Values of mean nearest-neighbour distance and Debye temperature are given for 9 crystals that contain aluminium. All were calculated with SevenNet-0 in SevenNet 0.13.0. These results do not indicate whether every crystal listed can be made. Some of them exist only on paper.

```
crystal,mean nearest-neighbour distance (Å),elastic Debye temperature (K)
Al4AgPtRu2 (R-3m),2.595,271.1
Al5Ga3SbP7 (Cm),2.388,369.2
Mn3Al6NiCu2 (P2/m),2.550,393.1
Al2RuMo5 (P-4m2),2.542,400.5
Al2FeRu (P4/mmm),2.552,454.6
V2AlGaO6 (R3),1.933,479.7
AlInO3 (R-3c),1.967,480.6
BaHfAl2O6 (P4/mmm),2.008,543.4
NaLiAl2O4 (C222_1),1.866,583.1
```

Al4AgPtRu2 has the lowest Debye temperature in the table, at 271.1 K. The highest Debye temperature, 583.1 K, is found for NaLiAl2O4. Crystals with a larger mean nearest-neighbour distance tend to have a lower Debye temperature. An exception is Al2FeRu: its mean nearest-neighbour distance is larger than that of Al5Ga3SbP7 (2.552 Å against 2.388 Å), but its Debye temperature is higher (454.6 K against 369.2 K). BaHfAl2O6 and V2AlGaO6 also depart from the tendency. BaHfAl2O6 has the larger mean nearest-neighbour distance (2.008 Å vs. 1.933 Å) but the higher Debye temperature (543.4 K vs. 479.7 K). Averaged over the 4 crystals that contain oxygen, the Debye temperature is 521.7 K. Over the others it is 377.7 K.